The table lists minimum optical phonon frequency, formation energy and longitudinal speed of sound for 11 crystals that contain lead, calculated with WC in SIESTA.

| crystal | min. optical phonon at Γ (cm⁻¹) | formation energy (eV/atom) | longitudinal speed of sound (km/s) |
|---|---|---|---|
| CaPbF4 (R-3m) | 88 | −3.370 | 4.6 |
| TiZn2PbO6 (R3) | 115 | −1.915 | 6.0 |
| Li2PbO2 (C2/c) | −147 | −1.494 | 3.2 |
| Pb2SO (R-3m) | 59 | −0.854 | 3.8 |
| ZnPbS2 (R-3m) | 78 | −0.665 | 4.3 |
| Cd2PbSe2S (P-3m1) | 62 | −0.570 | 3.9 |
| HgPb2Te3 (P-3m1) | 45 | −0.290 | 2.8 |
| Zn3PbTe4 (P-43m) | 30 | −0.153 | 2.9 |
| In3Pb (Cmmm) | 25 | 0.001 | 2.4 |
| MgHgPb2As4 (I-4) | 27 | 0.005 | 3.2 |
| Ti2CdPb (Pmmm) | 71 | 0.008 | 4.3 |

A higher longitudinal speed of sound generally goes with a higher minimum optical phonon frequency, though not in every case. Li2PbO2 and HgPb2Te3 break the pattern. Longitudinal speed of sound: 3.2 km/s for Li2PbO2, 2.8 km/s for HgPb2Te3. Minimum optical phonon frequency: −147 cm⁻¹ for Li2PbO2, 45 cm⁻¹ for HgPb2Te3, so the minimum optical phonon frequency of Li2PbO2 is lower. A minus sign in the phonon frequency column denotes an imaginary frequency, which indicates that the structure is not stable in its current form.